For each of 8 germanium interstitials in crystals that contain germanium, the table gives defect formation energy and maximum shift of a host atom. Values are results of SevenNet-l3i5 calculations carried out with SevenNet 0.13.0.

```
crystal     crystal structure                             defect  defect formation energy (eV)  max. shift of a host atom (Å)
Ge2SiN4                    Cc  Ge interstitial, cell of 29 atoms                         8.164                            1.2
Si7Ge3                    R3m  Ge interstitial, cell of 31 atoms                         3.040                            0.2
TiGeSb                 P4/nmm  Ge interstitial, cell of 25 atoms                         2.918                            0.5
SiGe3                    R-3m  Ge interstitial, cell of 33 atoms                         2.631                            1.4
Si5Ge3                   P3m1  Ge interstitial, cell of 33 atoms                         2.016                            2.5
Ge                   P6_3/mmc  Ge interstitial, cell of 33 atoms                         1.924                            0.1
Mg8SiGe3                Pm-3m  Ge interstitial, cell of 25 atoms                         1.384                            0.1
Si4Ge2SnC3                 Cm  Ge interstitial, cell of 31 atoms                         0.805                            2.1
```

The Ge interstitial in Ge2SiN4 has the highest defect formation energy in this set (8.164 eV). The lowest value is that of the Ge interstitial in Si4Ge2SnC3 (0.805 eV). Within this set, the defect formation energy does not follow the maximum shift of a host atom in any evident way.